Calculated density, volume per atom and effective electron mass of crystals of four elements

None of the numbers below were measured. The density, volume per atom and effective electron mass of these 9 crystals of four elements were calculated with PBE in VASP 6.6.1.

| crystal | density (g/cm³) | volume per atom (Å³) | electron mass (mₑ) |
|---|---|---|---|
| MgZnCd2O4 (Pm) | 5.42 | 14.5 | 0.14 |
| BaLaInO4 (I4mm) | 6.55 | 16.5 | 0.68 |
| In2SiGeO7 (C2/m) | 5.17 | 12.9 | 0.29 |
| Na2H2SO (Pm) | 1.76 | 15.1 | 0.40 |
| Na6TeSCl2 (C2) | 2.11 | 29.0 | 0.31 |
| Ba3HfSn2O9 (Cmmm) | 7.31 | 14.7 | 0.27 |
| HfSi2SnO8 (P-1) | 6.55 | 10.2 | 0.37 |
| YScAlN3 (P2_1) | 4.04 | 13.9 | 0.88 |
| Ba2Hf2H3N3 (P-4m2) | 7.39 | 15.2 | 0.39 |

Sorting the crystals by effective electron mass does not bring any clear order to their densities.